## Computed band gaps for crystals that contain oxygen

Using GPAW 26.7.0, the band gaps of 10 crystals that contain oxygen were calculated with HSE06@PBE. The results are tabulated below. Before these calculations, the structures were relaxed with r2SCAN. The mean atomic mass was obtained from the formula, not from the calculations.

```
crystal     structure  band gap (eV)  mean atomic mass (u)
LuYO3        P6_3/mmc            4.8                 62.37
BaNaHfNbO6      F-43m            4.3                 52.77
Si3SnO8            C2            5.5                 27.58
Si3SnO8          Immm            5.7                 27.58
SiGeO4            I-4            6.8                 27.45
KYHf2O6        P4/mmm            4.9                 58.10
Si2SnO6            C2            5.3                 30.10
LaSO             Cmce            2.6                 62.32
YB3O6            Ibam            7.0                 21.73
MgCd3O4        Cmc2_1            1.7                 53.19
```

Where the band gap is larger, the mean atomic mass is usually lower. One exception is given by LuYO3 and MgCd3O4, with values of band gap of 4.8 eV and 1.7 eV and values of mean atomic mass of 62.37 u and 53.19 u. Here the crystal with the larger band gap, LuYO3, has the higher mean atomic mass. The largest band gap in the table is found for YB3O6 (7.0 eV), the smallest for MgCd3O4 (1.7 eV).